Crystals that contain tellurium: Poisson's ratio, shear modulus and longitudinal speed of sound

The table below lists 10 crystals that contain tellurium with their Poisson's ratio, shear modulus and longitudinal speed of sound, all calculated with Stillinger-Weber in LAMMPS 22 Jul 2025.

```
crystal      structure  Poisson's ratio  shear modulus (GPa)  longitudinal speed of sound (km/s)
Zn8Te4SeS3       I-4m2             0.33                   33                                 5.1
ZnCd2TeSeS        Pmm2             0.28                   30                                 4.3
Zn5CdTe3Se3         Cm             0.31                   29                                 4.3
Zn6Te4SeS         C222             0.33                   28                                 4.5
Zn2Cd4Te5S          P1             0.31                   22                                 3.8
Zn4Hg5Te6S3         P1             0.34                   21                                 3.5
ZnHg3Te2SeS         Cm             0.35                   18                                 3.2
HgCdTe2          P-4m2             0.32                   17                                 3.1
Hg4Te2SeS         P3m1             0.35                   16                                 2.9
ZnHg4Te4Se         I-4             0.34                   16                                 3.0
```

Averaged over the 5 crystals that contain mercury, the shear modulus is 18 GPa, compared with 28 GPa for the remaining crystals. Crystals with a higher longitudinal speed of sound mostly have a higher shear modulus as well, although this is a tendency rather than a strict rule. Not every pair follows this. Although Zn6Te4SeS has a higher longitudinal speed of sound than ZnCd2TeSeS (4.5 km/s against 4.3 km/s), its shear modulus is lower (28 GPa against 30 GPa).